Below are the calculated elastic constant C11, elastic constant C44 and elastic constant C13 of 12 crystals of space group P-62m. The calculations used SevenNet-0 as implemented in SevenNet 0.13.0. The mean atomic mass in the table comes from the formula of each crystal rather than from the calculations.

```
crystal      C11 (GPa)  C44 (GPa)  C13 (GPa)  mean atomic mass (u)
CaCuSi           103.5       38.8         63                 43.90
LiCuSi           122.3       35.0         59                 32.86
ScNiGe           173.3       46.5        117                 58.76
NiPdGe           170.7       24.2        123                 79.25
TaNbN2           476.3      145.6        214                 75.47
BaLiBi            25.0       13.2         22                117.75
Ta2VN3           213.3       57.2        186                 75.81
TaNb5C3N3        383.7       92.5        196                 60.29
Hf3Fe3Ge2Pb      152.7       49.8         86                117.27
TaNb5C6          406.4      104.9        224                 59.80
Zr10Al3P3        157.1       27.9         69                 67.88
YGaPb             62.5        7.0         49                121.94
```

In elastic constant C13, the table spans from BaLiBi, at 22 GPa, up to TaNb5C6, at 224 GPa. There is a general tendency for a higher elastic constant C11 to go with a higher elastic constant C13. A departure from this pattern is seen for LiCuSi and CaCuSi. Their elastic constants C11 are 122.3 GPa and 103.5 GPa, so LiCuSi has the higher elastic constant C11, but the elastic constants C13 are 59 GPa and 63 GPa, so the elastic constant C13 of LiCuSi is lower. Separating the table into crystals that contain tantalum and those that do not gives mean elastic constants C13 of 205 GPa for the 4 in the first group and 74 GPa for the rest.